## Static permittivity and electronic permittivity of crystals that contain oxygen

Listed below are 10 crystals that contain oxygen together with their static permittivity and electronic permittivity. All values were calculated with PBE using VASP 6.6.1.

| crystal | static relative permittivity | electronic relative permittivity |
|---|---|---|
| MgO (P6_3mc) | 6.0 | 3.01 |
| MgAl2O4 (spinel) | 8.5 | 3.07 |
| Mg3ZnO4 (Imm2) | 9.9 | 3.35 |
| Li8ZrO6 (R-3) | 14.5 | 3.42 |
| LiMg6GaO8 (P4/mmm) | 16.0 | 3.43 |
| BaO (rock salt) | 114.4 | 4.18 |
| Mg2GeSnO4 (Pm) | 11.9 | 4.80 |
| HfSnO4 (I4_1/amd) | 29.4 | 4.89 |
| Hf3TiO8 (Immm) | 68.1 | 5.36 |
| TeO2 (P4_32_12) | 24.2 | 5.60 |

- The electronic permittivity of TeO2, 5.60, is the highest value in the table. At the other end, 3.01 is obtained for MgO.
- In general, the electronic permittivity is higher where the static permittivity is higher.
- BaO and TeO2 go against this. Although the static permittivity of BaO (114.4) is higher than that of TeO2 (24.2), a lower electronic permittivity is obtained for BaO: 4.18 against 5.60.
- The mean electronic permittivity is 3.53 for the 5 crystals that contain magnesium and 4.69 for all others.